### Results for crystals that contain carbon: band gap and minimum optical phonon frequency

For 7 crystals that contain carbon, the table gives the band gap and minimum optical phonon frequency as calculated with WC in SIESTA.

| crystal | structure | band gap (eV) | min. optical phonon at Γ (cm⁻¹) |
|---|---|---|---|
| Li2CN2 | I4/mmm | 3.87 | 286.4 |
| MgC2 | I4/mmm | 1.16 | 222.7 |
| Li2P2C | I4/mmm | 0.89 | 81.5 |
| Li2As2C | I4/mmm | 0.71 | 44.2 |
| Na6SeC | Pmmm | 0.00 | −61.2 |
| LiC6 | P6/mmm | 0.00 | 205.4 |
| Ti2SnC | P6_3/mmc | 0.00 | 70.2 |

In most cases, where the minimum optical phonon frequency is higher, the band gap is larger too. LiC6 and Li2As2C go against this tendency: LiC6 has the higher minimum optical phonon frequency of the two (205.4 cm⁻¹ against 44.2 cm⁻¹), yet its band gap, 0.00 eV, is smaller than that of Li2As2C, 0.71 eV. With WC, calculated band gaps tend to fall below the measured values. Frequencies listed with a minus sign are imaginary. A structure with an imaginary mode is not stable in this form.